For 12 crystals that contain manganese, the net spin moments per atom outside the frozen 4f shells were calculated with PBE+U in VASP 6.6.1 and collected in the table below. The mean atomic mass in the table was not a result of the calculations but followed from the formula.

| crystal | structure | mean atomic mass (u) | net moment per atom, without frozen 4f (μB) |
|---|---|---|---|
| Nd2MnGaO6 | P2_1/c | 51 | 0.400 |
| BaSmMnO4 | Aem2 | 58 | 0.571 |
| PrMn4Cu3O12 | Im-3 | 37 | 0.797 |
| SrPr2MnO5 | I4/mcm | 56 | 0.000 |
| BaErMn2O5 | P4/nmm | 55 | 0.000 |
| BaTm2MnO5 | I4/mcm | 68 | 0.000 |
| NdMn5Cu2O12 | Immm | 37 | 0.999 |
| LiTmMnO4 | P4/nmm | 42 | 0.429 |
| LiTm4MnO8 | Cmmm | 62 | 0.000 |
| BaPr2MnO5 | P4/mbm | 62 | 0.333 |
| BaDyMn2O6 | Cmmm | 51 | 0.700 |
| Sr2NdMn2O7 | I4/mmm | 45 | 0.583 |

A higher mean atomic mass tended to go with a smaller net spin moment per atom outside the frozen 4f shells in this table. An example that did not follow was BaPr2MnO5 against SrPr2MnO5. The mean atomic mass was 62 u for BaPr2MnO5 and 56 u for SrPr2MnO5, yet the net spin moment per atom outside the frozen 4f shells of BaPr2MnO5 (0.333 μB) was larger than that of SrPr2MnO5 (0.000 μB). The 3 crystals that contain neodymium had a mean net spin moment per atom outside the frozen 4f shells of 0.661 μB, the others one of 0.314 μB.